Calculated with PET-MAD-S 1.6 in UPET 0.3.1, the density and mean nearest-neighbour distance of 15 crystals that contain nickel are summarized in the following table. Whether each of these crystals can actually be made is not established by such calculations. Some are known only on paper.

```
crystal,density (g/cm³),mean nearest-neighbour distance (Å)
Ni2AsP (Amm2),7.035,2.333
In5Ni2AuPd2 (Pm),9.850,2.662
LaNiBN (P4/nmm),7.167,1.902
SrNiSO2 (Cmcm),4.652,2.099
Ni3IrSi3Ge (Pm),8.421,2.315
Ni3Cu3Sn2 (Pm),9.545,2.546
AlNiCu2 (F-43m),7.601,2.471
Nb3Ni4WSi4 (Pm),8.537,2.388
Hf2Ni2Sn (P4/mbm),11.837,2.627
Ti2NiPd3Ge3 (Amm2),8.441,2.530
MgNi2P (Pnma),5.715,2.320
Ni3Pt3Sn2 (P-4m2),14.214,2.705
Ni2Cu3AgSn2 (Amm2),9.521,2.601
Ti3NiSi4 (Pm),4.643,2.413
NiPtSiGe (Pm),10.341,2.361
```

Among the crystals listed, the highest density is found for Ni3Pt3Sn2, at 14.214 g/cm³, while Ti3NiSi4 has the lowest, at 4.643 g/cm³. Crystals with a higher density tend to have a larger mean nearest-neighbour distance as well. Exceptions do occur. Ni3IrSi3Ge has a higher density than Ti3NiSi4 (8.421 g/cm³ against 4.643 g/cm³), yet its mean nearest-neighbour distance is smaller (2.315 Å against 2.413 Å). A further exception is NiPtSiGe compared with Ti2NiPd3Ge3: its density is higher (10.341 g/cm³ against 8.441 g/cm³), yet its mean nearest-neighbour distance is smaller (2.361 Å against 2.530 Å). For the 4 entries that contain tin, the mean density is 11.279 g/cm³, against 7.491 g/cm³ for the others.